Below are the band gap and ionisation energy of 9 films that contain arsenic. All values come from PBE+D3 calculations run in CP2K. All structures had previously been relaxed with PBE.

\begin{tabular}{lrrrr}
\hline
crystal & crystal structure & film & band gap (eV) & ionisation energy (eV) \\
\hline
GaInAsP(010) & Cm & 4.1 Å & 1.944 & 5.599 \\
Ga2In2AsP3(11-20) & R3m & 8.2 Å & 1.319 & 5.243 \\
Al3Ga2As2P3(11-20) & R3m & 7.9 Å & 1.282 & 5.533 \\
GaInAsN(11-20) & R3m & 3.7 Å & 1.259 & 5.103 \\
LiGaAsI(11-20) & R3m & 12.4 Å & 1.085 & 5.034 \\
CuAgAs2S2(100) & Pmn2\_1 & 5.8 Å & 1.053 & 5.052 \\
GaAs(10-10) & wurtzite & 10.6 Å & 0.845 & 4.927 \\
CaZn2As2(11-20) & P-3m1 & 6.3 Å & 0.602 & 4.275 \\
Ga5SbAs2P2(11-20) & R3m & 6.1 Å & 0.373 & 5.071 \\
\hline
\end{tabular}

- Of the crystals in the table, GaInAsP(010) has the highest ionisation energy, at 5.599 eV, and CaZn2As2(11-20) has the lowest ionisation energy, at 4.275 eV.
- Ranked by band gap, the crystals largely follow the same ranking in ionisation energy, but the match is not exact.
- Compare LiGaAsI(11-20) and Ga5SbAs2P2(11-20): the band gap is 1.085 eV for LiGaAsI(11-20) and 0.373 eV for Ga5SbAs2P2(11-20), so LiGaAsI(11-20) has the larger band gap. Its ionisation energy is nevertheless lower, at 5.034 eV against 5.071 eV.
- Of the crystals listed, 4 contain phosphorus. Their mean ionisation energy is 5.362 eV, while the others average 4.878 eV.